Maximum atomic spin moment, density of states near the Fermi level and degree of spin polarisation near the Fermi level for crystals of three elements

For 7 crystals of three elements we ran PBE calculations in GPAW. The table shows the resulting maximum atomic spin moment, density of states near the Fermi level and degree of spin polarisation near the Fermi level. Before running these calculations, we relaxed all structures with PBEsol. Unlike the other columns, the mean atomic mass is taken from the formula and not from the calculations.

| crystal | mean atomic mass (u) | max. spin moment of an atom (μB) | DOS within 0.2 eV of the Fermi level (states/eV per atom) | degree of spin polarisation (%) |
|---|---|---|---|---|
| Mn2TeSe (P-4m2) | 79.1 | 4.2 | 0.5 | 37.38 |
| FeCo2Pt (Pmm2) | 92.2 | 2.7 | 0.9 | 59.13 |
| V2Ga3As3 (R32) | 67.0 | 0.8 | 0.6 | 31.00 |
| CoNiB (Ima2) | 42.8 | 0.4 | 1.0 | 35.92 |
| Al2CoIr (P4/mmm) | 76.3 | 0.3 | 0.3 | 26.36 |
| AlCo2Ir (P4/mmm) | 84.3 | 0.3 | 1.2 | 4.95 |
| NaNiTe2 (C2/c) | 84.2 | 0.2 | 0.7 | 13.61 |

Mn2TeSe comes out on top in maximum atomic spin moment, at 4.2 μB, while NaNiTe2 sits at the bottom with 0.2 μB. On the whole, a larger maximum atomic spin moment goes with a higher degree of spin polarisation near the Fermi level in this table. Expect some exceptions. Not every pair follows this. For Mn2TeSe the maximum atomic spin moment is 4.2 μB and the degree of spin polarisation near the Fermi level is 37.38 %. For FeCo2Pt they are 2.7 μB and 59.13 %. So the larger maximum atomic spin moment here comes with the lower degree of spin polarisation near the Fermi level.